Calculated maximum zone-centre phonon frequency without LO shift, minimum optical phonon frequency and volume per atom of crystals of space group R-3m

For 7 crystals of space group R-3m, the maximum zone-centre phonon frequency without LO shift, minimum optical phonon frequency and volume per atom were calculated with BEEF-vdW using VASP. The results are collected in the following table.

```
crystal    max. phonon at Γ, no LO shift (cm⁻¹)  min. optical phonon at Γ (cm⁻¹)  volume per atom (Å³)
MgSn3C4N8                                  1943                          -126.21                 15.40
ScAuO2                                      618                           105.77                 14.40
CaZrN2                                      591                           102.45                 13.49
BaZrN2                                      549                          -121.51                 16.17
ZrPbN2                                      528                          -101.99                 15.20
ScAuTe2                                     230                            42.81                 33.97
Bi                                          106                            81.93                 38.85
```

Of the crystals in the table, Bi has the largest volume per atom (38.85 Å³) and CaZrN2 the smallest (13.49 Å³). On the whole, the maximum zone-centre phonon frequency without LO shift is lower where the volume per atom is larger, though the tendency is not strict. Comparing MgSn3C4N8 with CaZrN2 gives a counterexample. The volume per atom is larger for MgSn3C4N8 (15.40 Å³ against 13.49 Å³), while the maximum zone-centre phonon frequency without LO shift is higher (1943 cm⁻¹ against 591 cm⁻¹). Averaged over the 4 crystals that contain nitrogen, the volume per atom is 15.07 Å³. For the others the average is 29.07 Å³. Although the volume per atom is almost identical for MgSn3C4N8 and ZrPbN2, at 15.40 Å³ and 15.20 Å³, their maximum zone-centre phonon frequency without LO shift differs markedly: 1943 cm⁻¹ against 528 cm⁻¹.

Negative values in the phonon table denote imaginary frequencies. Their presence indicates that the structure is not stable in this form.